A table of work function and surface energy for films with (11-20) faces that contain silicon

The table lists work function and surface energy for 6 films with (11-20) faces that contain silicon. All values were obtained from LDA calculations in CP2K 2026.2.

```
crystal         crystal structure   film  work function (eV)  surface energy (J/m²)
SiC(11-20)                   R-3m  9.2 Å                5.02                  2.844
CoNiSi4(11-20)               R-3m  7.6 Å                5.16                  1.893
TiNiSi4(11-20)               R-3m  3.6 Å                4.42                  1.786
CoSi2(11-20)            CdI2 type  5.6 Å                4.85                  1.771
LaNi2Si(11-20)               R-3m  8.0 Å                3.92                  1.764
SiGe2C(11-20)                P3m1  8.8 Å                4.59                  0.843
```

We find the smallest work function for LaNi2Si(11-20), 3.92 eV, and the largest for CoNiSi4(11-20), 5.16 eV. In general, surface energy and work function rise together in this set. Compared with CoNiSi4(11-20), SiC(11-20) has a higher surface energy (2.844 J/m² versus 1.893 J/m²) and yet a smaller work function (5.02 eV versus 5.16 eV).